Listed below are 15 crystals that contain sodium together with their mean nearest-neighbour distance and formation energy, as calculated in VASP 6.6.1 at the PBEsol level.

```
crystal             mean nearest-neighbour distance (Å)  formation energy (eV/atom)
NaMg14Nb (P-6m2)                                 3.0656                        0.11
NaAuCl4 (P2_1/c)                                 2.3787                       −0.87
KNaTiO3 (C2/c)                                   2.0670                       −2.52
NaLi2Sb (P6_3mc)                                 2.8526                       −0.54
Na6AsN (P-6m2)                                   2.6548                        0.00
NaLiTa2Se6 (R32)                                 2.5572                       −0.70
NaCr2O4 (I4_1/amd)                               1.9761                       −1.93
NaLiSe2 (P6_3/mmc)                               2.6792                       −0.81
Na2Mg2SbAs (Pccm)                                2.8678                       −0.56
Na3Li5O4 (P-43m)                                 2.1351                       −1.52
NaLi2S3 (Amm2)                                   2.3944                       −0.88
RbNa3Br4 (Pm-3m)                                 3.1301                       −1.65
NaLaTi2O6 (Amm2)                                 2.0725                       −3.17
NaAlSe2 (I-42d)                                  2.5163                       −1.00
NaFeBi2O6 (R3)                                   2.0922                       −1.23
```

There is a tendency, rather than a strict rule, for a higher formation energy to accompany a larger mean nearest-neighbour distance. Compare NaLiTa2Se6 with RbNa3Br4. The formation energy is −0.70 eV/atom for NaLiTa2Se6 and −1.65 eV/atom for RbNa3Br4, so NaLiTa2Se6 has the higher formation energy, but its mean nearest-neighbour distance is smaller: 2.5572 Å against 3.1301 Å. For the formation energy, the extremes are NaMg14Nb (0.11 eV/atom) and NaLaTi2O6 (−3.17 eV/atom), the former being the highest and the latter the lowest.